### Computed values of maximum zone-centre phonon frequency without LO shift, band gap and mean nearest-neighbour distance for crystals that contain iodine

The table lists the maximum zone-centre phonon frequency without LO shift, band gap and mean nearest-neighbour distance of 11 crystals that contain iodine, all calculated with PBEsol in GPAW 26.7.0.

| crystal | structure | max. phonon at Γ, no LO shift (cm⁻¹) | band gap (eV) | mean nearest-neighbour distance (Å) |
|---|---|---|---|---|
| Cs3I2Br | Cmmm | 73.32 | 3.8 | 3.7788 |
| KTlI2 | P-3m1 | 114.88 | 2.8 | 3.4732 |
| Cs2SnPbI6 | P4/m | 113.08 | 0.7 | 3.2703 |
| Cs2GeI6 | Fm-3m | 163.03 | 0.0 | 3.0437 |
| CsRbGeI6 | F-43m | 162.71 | 0.0 | 3.0389 |
| Cs2PdI6 | Fm-3m | 201.79 | 0.0 | 2.9758 |
| CaCdAsI | P-6m2 | 230.57 | 0.0 | 2.8972 |
| LiAuI2 | R3m | 288.60 | 0.6 | 2.7525 |
| Li3ICl2 | I4/mmm | 354.80 | 4.4 | 2.5079 |
| Ni2AsI | R3m | 277.37 | 0.0 | 2.3016 |
| CsIO3 | R3m | 705.55 | 2.4 | 2.1250 |

In most cases, a higher maximum zone-centre phonon frequency without LO shift went with a smaller mean nearest-neighbour distance. One counterexample was KTlI2, whose maximum zone-centre phonon frequency without LO shift of 114.88 cm⁻¹ was higher than that of Cs2SnPbI6, at 113.08 cm⁻¹. Its mean nearest-neighbour distance, 3.4732 Å, was nevertheless larger than the 3.2703 Å found for Cs2SnPbI6.